# Crystals that contain selenium: volume per atom and band gap

Calculations with r2SCAN, run in VASP, provide the volume per atom and band gap of the 9 crystals that contain selenium in the table below. Unlike the other columns, the mean atomic mass comes from the formula alone, not from the calculations.

```json
[
  {"crystal": "CaMgSe2 (P4/mmm)", "volume per atom (Å³)": 23.56, "mean atomic mass (u)": 55.6, "band gap (eV)": 1.92},
  {"crystal": "Be2TeSe (P-4m2)", "volume per atom (Å³)": 19.91, "mean atomic mass (u)": 56.1, "band gap (eV)": 2.28},
  {"crystal": "ZrTiSe4 (P-4m2)", "volume per atom (Å³)": 22.84, "mean atomic mass (u)": 75.8, "band gap (eV)": 0.25},
  {"crystal": "GaInCdSe4 (I-4)", "volume per atom (Å³)": 27.45, "mean atomic mass (u)": 87.5, "band gap (eV)": 1.65},
  {"crystal": "ZnIn4CdSe8 (C2)", "volume per atom (Å³)": 28.41, "mean atomic mass (u)": 90.6, "band gap (eV)": 1.43},
  {"crystal": "BaMoSe4 (I4_1/a)", "volume per atom (Å³)": 32.48, "mean atomic mass (u)": 91.5, "band gap (eV)": 0.80},
  {"crystal": "GeSnTeSe (P4mm)", "volume per atom (Å³)": 28.10, "mean atomic mass (u)": 99.5, "band gap (eV)": 0.34},
  {"crystal": "WSnTeSe3 (C2/m)", "volume per atom (Å³)": 28.29, "mean atomic mass (u)": 111.2, "band gap (eV)": 0.00},
  {"crystal": "Sn2Te3Se (Pm)", "volume per atom (Å³)": 32.39, "mean atomic mass (u)": 116.5, "band gap (eV)": 0.00}
]
```

The mean atomic mass and the band gap tend to move in opposite directions: a higher mean atomic mass usually comes with a smaller band gap. ZnIn4CdSe8 runs against this tendency: its mean atomic mass is higher than that of ZrTiSe4 (90.6 u against 75.8 u), yet its band gap is larger (1.43 eV against 0.25 eV). On average, the band gap is 0.11 eV for the 3 crystals that contain tin and 1.39 eV for the rest.